**Calculated maximum shift of a host atom and outward shift of the neighbours of point defects in crystals that contain carbon**

Calculations with PET-OMAD-S in UPET gave the maximum shift of a host atom and outward shift of the neighbours listed here for 11 point defects in crystals that contain carbon.

\begin{tabular}{lrrrr}
\hline
crystal & crystal structure & defect & max. shift of a host atom (Å) & mean outward shift of neighbours (Å) \\
\hline
ZrHfAl4C5 & R3m & C vacancy (site 1 of 5), cell of 32 atoms & 0.17 & 0.135 \\
TiTaCN & R3m & Ta vacancy, cell of 27 atoms & 0.14 & 0.034 \\
ZrTa2C3 & Immm & C vacancy (site 2 of 2), cell of 29 atoms & 0.10 & 0.073 \\
Zr3NbC4 & R-3m & C vacancy (next to 3 Nb and 3 Zr), cell of 31 atoms & 0.10 & 0.075 \\
Ti2CN & Pmmn & Ti vacancy (next to 2 C and 4 N), cell of 31 atoms & 0.08 & 0.061 \\
TaNbCN & P3m1 & C-on-N antisite (next to 3 Nb and 3 Ta), cell of 32 atoms & 0.07 & -0.033 \\
TaNbC & P3m1 & C vacancy, cell of 26 atoms & 0.07 & 0.058 \\
SiC & wurtzite & C vacancy, cell of 35 atoms & 0.07 & 0.064 \\
HfTaAlC & P-3m1 & Ta-on-Al antisite, cell of 32 atoms & 0.06 & 0.010 \\
Nb3CN2 & P-6m2 & N vacancy, cell of 23 atoms & 0.03 & 0.017 \\
Ti3CN2 & P-3m1 & C-on-N antisite, cell of 24 atoms & 0.02 & -0.011 \\
\hline
\end{tabular}

The maximum shift of a host atom ranged from 0.02 Å for the C-on-N antisite in Ti3CN2 to 0.17 Å for the C vacancy in ZrHfAl4C5. As a tendency, crystals with a larger maximum shift of a host atom also showed a larger outward shift of the neighbours. A counterexample was the Ta vacancy in TiTaCN compared with the C vacancy in SiC. Its maximum shift of a host atom of 0.14 Å exceeded the 0.07 Å of the C vacancy in SiC, but its outward shift of the neighbours of 0.034 Å was smaller than the 0.064 Å of the C vacancy in SiC.